This table covers 8 films with (100) faces. Its columns show the density of states near the Fermi level and work function. Each value is the result of a calculation with vdW-DF-C09, done in SIESTA. These calculations start from structures that were already relaxed with r2SCAN.

| crystal | crystal structure | film | DOS within 0.2 eV of the Fermi level (states/eV per atom) | work function (eV) |
|---|---|---|---|---|
| CoNi2Si6(100) | Immm | 7.6 Å | 0.3 | 4.91 |
| ZnGaCuIr(100) | I-4m2 | 7.6 Å | 0.4 | 4.38 |
| VWN2(100) | Imm2 | 7.0 Å | 0.5 | 4.40 |
| TiSi(100) | Pnma | 6.5 Å | 0.6 | 2.83 |
| AlNi(100) | C2/m | 10.7 Å | 0.6 | 4.32 |
| LaRhGe3(100) | I4mm | 4.4 Å | 0.7 | 4.08 |
| Al4RuMo(100) | Cmmm | 4.5 Å | 0.9 | 4.30 |
| Ti2Cu(100) | I4/mmm | 7.2 Å | 1.2 | 2.99 |

At the top for density of states near the Fermi level stands Ti2Cu(100), with 1.2 states/eV per atom. At the bottom stands CoNi2Si6(100), with 0.3 states/eV per atom. Sort the crystals by density of states near the Fermi level, and the work function mostly falls as you go. Al4RuMo(100) and TiSi(100) go against the trend. The density of states near the Fermi level is 0.9 states/eV per atom for Al4RuMo(100) and 0.6 states/eV per atom for TiSi(100). But the work function is 4.30 eV for Al4RuMo(100) and 2.83 eV for TiSi(100), so it is larger for Al4RuMo(100).